**Mean nearest-neighbour distance, formation energy and electronic permittivity across crystals of space group Cmmm**

We ran PBE in VASP on 16 crystals of space group Cmmm. What came out is the mean nearest-neighbour distance, formation energy and electronic permittivity you see in the table.

```
crystal    mean nearest-neighbour distance (Å)  formation energy (eV/atom)  electronic relative permittivity
Ba2Cl2O                                 2.8803                       −2.46                              3.38
MgZnBr4                                 2.5995                       −1.17                              4.07
Mg3ZnO4                                 2.1216                       −2.37                              3.61
HfTeO4                                  2.1157                       −2.15                              6.58
LiTa2AgO6                               2.0951                       −2.31                              6.12
HfSnO4                                  2.0928                       −2.59                              4.53
MgHgF4                                  2.0742                       −2.42                              2.64
CaMgF4                                  2.0626                       −3.69                              2.04
TaBiO4                                  2.0567                       −2.10                              6.71
MgZnF4                                  2.0254                       −2.92                              2.22
ScTaO4                                  2.0132                       −3.16                              5.28
ZrTiO4                                  2.0064                       −3.19                              6.44
HfTiO4                                  2.0024                       −3.26                              6.17
NbGaO4                                  1.9918                       −2.31                              5.65
SiGe3O8                                 1.8472                       −1.85                              4.23
SiGeO4                                  1.8235                       −2.09                              3.94
```

The mean nearest-neighbour distance doesn't tell you much about the electronic permittivity here. They aren't related in any clear way. Average the electronic permittivity over the 3 crystals that contain fluorine. You get 2.30. Over the rest, 5.13.